Computed maximum zone-centre phonon frequency without LO shift, formation energy, mean nearest-neighbour distance and minimum optical phonon frequency of crystals that contain magnesium

Below you find the maximum zone-centre phonon frequency without LO shift, formation energy, mean nearest-neighbour distance and minimum optical phonon frequency for 10 crystals that contain magnesium. The numbers are calculated values. We used MACE-MPA-0 in MACE 0.3.16.

```
crystal	max. phonon at Γ, no LO shift (cm⁻¹)	formation energy (eV/atom)	mean nearest-neighbour distance (Å)	min. optical phonon at Γ (cm⁻¹)
MgZrAl2O6 (P4/mmm)	831	-2.781	1.9686	-205.45
Mg6HgS7 (R-3m)	388	-1.199	2.6185	-44.19
Mg2Zn2GeO5 (R3m)	581	-1.876	2.0042	-39.55
Mg4As2Se (P-6m2)	422	-0.623	2.5506	-30.85
Mg4CdTeS4 (R3m)	364	-1.124	2.5146	27.81
MgPb3 (Cu3Au type)	112	-0.004	3.4611	42.25
Mg2CdPb (Pmm2)	181	-0.055	3.1392	42.31
MgZnSe2 (R3m)	277	-0.980	2.5204	52.54
MgZnCd2O4 (Amm2)	486	-1.632	2.0615	54.22
Mg4SiPb (R3m)	232	0.055	2.8274	59.73
```

Compare the mean nearest-neighbour distance with the formation energy. On the whole, a larger mean nearest-neighbour distance comes with a higher formation energy. Compare Mg6HgS7 with MgZnSe2. The mean nearest-neighbour distance is 2.6185 Å for Mg6HgS7 and 2.5204 Å for MgZnSe2. By the tendency, you would expect the opposite of what we find: the formation energy of Mg6HgS7 is lower, -1.199 eV/atom against -0.980 eV/atom. In the phonon table, watch for negative numbers. Each one stands for an imaginary frequency. If any appear, the structure is not stable in this form.